## Crystals that contain tin: calculated density of states near the Fermi level and degree of spin polarisation near the Fermi level

Using VASP with r2SCAN, we calculated the density of states near the Fermi level and degree of spin polarisation near the Fermi level of 16 crystals that contain tin, and the results are collected in the table. Geometries come from an earlier relaxation with PBEsol. The mean atomic mass needs no calculation beyond the formula itself.

```
crystal        structure  mean atomic mass (u)  DOS within 0.2 eV of the Fermi level (states/eV per atom)  degree of spin polarisation (%)
Co2AuSn            P-6m2                108.39                                                       0.55                             35.4
CeHgSn            P6_3mc                153.14                                                       1.75                             66.9
NdAuSn            P6_3mc                153.31                                                       1.78                             81.1
CoAgAu2Sn4          P2/m                129.45                                                       0.39                             13.0
Sr2IrSnO6         P4/mmm                 58.22                                                       0.22                             68.7
MnRh2Sn          Heusler                 94.87                                                       0.30                             57.0
CdCu2SnO4          P-3m1                 52.78                                                       0.33                             68.0
V2SnPbH2            Pmm2                 71.64                                                       0.52                             50.0
Mn3Fe3Sn2           P4mm                 71.22                                                       0.56                             54.7
ErAgSn      half-Heusler                131.28                                                       2.57                             94.7
CrSnO3               R3c                 43.74                                                       0.42                              0.6
Co3Sn2              R-3m                 82.84                                                       0.65                             44.4
TiSnPbC             P3m1                 96.45                                                       0.54                             45.5
MnOsSn          P6_3/mmc                121.29                                                       0.53                             33.5
CoCu2Sn             P4mm                 76.18                                                       0.52                             31.3
Ce3Sn         Cu3Au type                134.77                                                       1.88                             29.4
```

Comparing degree of spin polarisation near the Fermi level with density of states near the Fermi level across the entries reveals no clear pattern. Similar degree of spin polarisation near the Fermi level need not mean similar density of states near the Fermi level: CeHgSn (66.9 %, 1.75 states/eV per atom) and CdCu2SnO4 (68.0 %, 0.33 states/eV per atom) show this.